Calculated elastic constant C13, volume per atom and density: crystals that contain magnesium

The table below collects the elastic constant C13, volume per atom and density for 14 crystals that contain magnesium, computed with PBE in VASP.

```
crystal     structure  C13 (GPa)  volume per atom (Å³)  density (g/cm³)
MgHg2Te2Se       P3m1      23.77                 33.85             6.21
MgHgSe2         P-4m2      37.48                 28.76             5.53
Mg2ZnCdO4        P4mm     111.82                 11.03             5.46
Mg2Hg2SeS3       P3m1      33.83                 25.89             5.01
MgCd2Te3       P6_3mc      22.61                 35.68             4.90
Mg2PbP2         P-4m2      34.03                 22.27             4.74
MgZn2HgS4        P3m1      39.43                 22.50             4.46
Mg2SiSnN4         I-4     122.07                 12.47             4.18
MgCdSeS          P3m1      33.64                 26.35             3.90
BaMg4Si3       P4/mmm      27.01                 23.02             2.88
Mg2AsBr           R3m       8.97                 29.88             2.83
MgO          wurtzite      88.02                 12.14             2.76
K2Mg2SbP         P3m1       3.98                 35.64             2.17
Mg2PCl            R3m      12.98                 26.01             1.84
```

Of all the crystals here, Mg2SiSnN4 gives the highest elastic constant C13, 122.07 GPa, and K2Mg2SbP the lowest elastic constant C13, 3.98 GPa. On the whole, volume per atom and elastic constant C13 pull in opposite directions, in the sense that crystals whose volume per atom is larger mostly have a lower elastic constant C13. Not every pair fits. With 28.76 Å³, MgHgSe2 has a larger volume per atom than BaMg4Si3 (23.02 Å³), and still its elastic constant C13 of 37.48 GPa is higher than that of BaMg4Si3, 27.01 GPa. Here's one grouping: 3 crystals that contain phosphorus, with a mean elastic constant C13 of 17.00 GPa, and the others, with a mean of 49.88 GPa.